We report the density and lattice parameter a of 8 crystals of space group I-4m2 that contain ruthenium, calculated at the PBE level with SIESTA. Values of the mean atomic mass are derived from the formula rather than from the calculations.

```
crystal,density (g/cm³),a (Å),mean atomic mass (u)
Ti2Al3Ru,4.9,4.072,46.3
ZrPtRuSi2,9.3,3.979,88.7
HfPtRuSi2,11.2,3.971,106.2
TiPtRuSi2,8.6,3.947,80.0
ZrNiRuSi2,6.9,3.844,61.4
TiGaAgRu,8.8,3.807,81.6
TiAlAgRu,7.6,3.778,70.9
TiCuAgRu,9.1,3.653,80.1
```

The density and the lattice parameter a do not appear to be related in any systematic way here. The lattice parameter a varies non-monotonically through TiPtRuSi2 3.947 Å, ZrPtRuSi2 3.979 Å, HfPtRuSi2 3.971 Å, a sequence in which only one element changes, down a single group. Averaged over the 3 crystals that contain silver, the lattice parameter a is 3.746 Å. For the other crystals the mean is 3.963 Å. Of the crystals considered, Ti2Al3Ru has the largest lattice parameter a, at 4.072 Å, whereas TiCuAgRu has the smallest, at 3.653 Å.